### Calculated substitution energy and gap between filled and empty levels of point defects in crystals that contain fluorine

We calculate the substitution energy and gap between filled and empty levels of 19 point defects in crystals that contain fluorine with PBEsol, using GPAW 26.7.0, and collect the results in the table below.

\begin{tabular}{lrrrr}
\hline
crystal & crystal structure & defect & substitution energy (eV) & gap between filled and empty levels (eV) \\
\hline
CaF2 & fluorite & Cu-doped, cell of 24 atoms & 8.40 & 0.70 \\
YF3 & ReO3 type & Mn-doped, cell of 32 atoms & 8.05 & 0.00 \\
Cs2SiF6 & Fm-3m & B-doped, cell of 36 atoms & 7.66 & 0.00 \\
MgF2 & P4\_2/mnm & Sb-doped, −2.4\% biaxial strain in the (001) plane, cell of 24 atoms & 7.58 & 0.73 \\
AlF3 & R-3c & Si-doped, cell of 32 atoms & 5.65 & 0.12 \\
PH4F & P6\_3mc & Se-doped, cell of 36 atoms & 4.91 & 0.00 \\
BaSnF6 & R-3 & In-doped, cell of 32 atoms & 4.05 & 0.00 \\
RbKAl2F8 & Cmmm & Ga-doped, cell of 24 atoms & 3.72 & 6.40 \\
Ba2BrClF2 & P4mm & O-doped, cell of 24 atoms & 2.91 & 0.94 \\
BaF2 & fluorite & Y-doped, cell of 24 atoms & 1.36 & 0.00 \\
NaHF2 & I4/mcm & Ca-doped, cell of 32 atoms & 0.67 & 0.00 \\
CsKH2F4 & I422 & Ba-doped, cell of 32 atoms & 0.64 & 0.00 \\
Cs3RbF4 & Pm-3m & Ba-doped, cell of 32 atoms & 0.30 & 0.00 \\
CoF2 & P4\_2/mnm & Cu-doped, −1.6\% biaxial strain in the (001) plane, cell of 24 atoms & 0.21 & 0.00 \\
CsRbNiF6 & F-43m & K-doped, cell of 36 atoms & 0.16 & 1.73 \\
InCuF4 & C2/m & Sn-doped, cell of 30 atoms & 0.08 & 0.00 \\
Sr2AsF & P4/mmm & Se-doped, −3\% biaxial strain in the (001) plane, cell of 32 atoms & -0.75 & 0.00 \\
VOF & R-3m & Ti-doped, cell of 24 atoms & -1.62 & 0.00 \\
TlPF6 & R-3m & K-doped, cell of 32 atoms & -2.50 & 5.99 \\
\hline
\end{tabular}

If you sort by gap between filled and empty levels, the substitution energies come out with no clear pattern. Cu-doped CaF2 has the highest substitution energy in the table, 8.40 eV, and K-doped TlPF6 has the lowest, -2.50 eV.